Calculations with PBEsol, run in GPAW 26.7.0, gave the density and mean nearest-neighbour distance of 10 crystals that contain tantalum, which are listed in the table. The mean atomic mass was derived from the formula of each crystal rather than calculated.

```
crystal    structure  mean atomic mass (u)  density (g/cm³)  mean nearest-neighbour distance (Å)
TaW3            R-3m                 183.1             18.4                                 2.77
TaNbW4         F-43m                 168.2             16.4                                 2.78
TaRu          P4/mmm                 141.0             15.1                                 2.73
Ta2MoC3         C2/m                  82.3             12.8                                 2.19
ScTaPb2         Amm2                 160.1             12.0                                 2.94
TaP         wurtzite                 106.0              9.4                                 2.40
ScTaSn2       Pmn2_1                 115.8              9.1                                 2.80
TaNbP2           P-6                  84.0              7.9                                 2.43
Ti2TaSiC2       P3m1                  54.8              7.5                                 2.21
Ta2Se5          Cmmm                 108.1              6.5                                 2.49
```

The density and the mean atomic mass mostly rose together: crystals with a higher density generally showed a higher mean atomic mass. Against this tendency, Ta2MoC3 had a higher density than ScTaSn2 (12.8 g/cm³ against 9.1 g/cm³) but a mean atomic mass that was lower (82.3 u against 115.8 u). The volume per atom explained the result: 21.109 Å³ for ScTaSn2 against 10.701 Å³ for Ta2MoC3. This difference more than made up for the heavier atoms of ScTaSn2, so ScTaSn2 was the less dense crystal. A further deviation appeared when TaNbP2 was compared with Ta2Se5. The mean atomic mass of TaNbP2 came out lower (84.0 u against 108.1 u), although TaNbP2 had the higher density (7.9 g/cm³ against 6.5 g/cm³). Although the atoms of Ta2Se5 were heavier, it was the less dense of the two because they took up more room, with a volume per atom of 27.592 Å³ against 17.655 Å³ for TaNbP2. The highest density in the table was found for TaW3 (18.4 g/cm³), the lowest density for Ta2Se5 (6.5 g/cm³).